For 13 crystals that contain cadmium, the volumes per atom were obtained from PBE calculations carried out in VASP 6.6.1, and the results are compiled below. The mean atomic mass is not a calculated result but follows directly from the chemical formula.

```
crystal          structure  volume per atom (Å³)  mean atomic mass (u)
CdOs3           Cu3Au type                 15.56                   171
Be3CdS4               P3m1                 17.07                    33
CdP                     P1                 19.87                    72
CdGe3           Cu3Au type                 20.61                    83
ZnCd2S              P6/mmm                 21.21                    81
CdNiSe3   cubic perovskite                 21.70                    82
Cd4Se                P-3m1                 25.56                   106
Mg5CdSe6              P3m1                 27.40                    59
Cd2Se3               Pm-3m                 29.17                    92
Cd3Te5               Pm-3m                 29.84                   122
CdTe                P3_121                 32.41                   120
CdS5              P2_12_12                 32.71                    45
Cd2TeSe5              Pmm2                 36.40                    93
```

The volumes per atom are not ordered in any evident manner by the mean atomic masses. The upper end of the volume per atom range is occupied by Cd2TeSe5 (36.40 Å³) and the lower end by CdOs3 (15.56 Å³). The mean volume per atom is 32.88 Å³ for the 3 members that contain tellurium and 23.09 Å³ for the remainder of the set.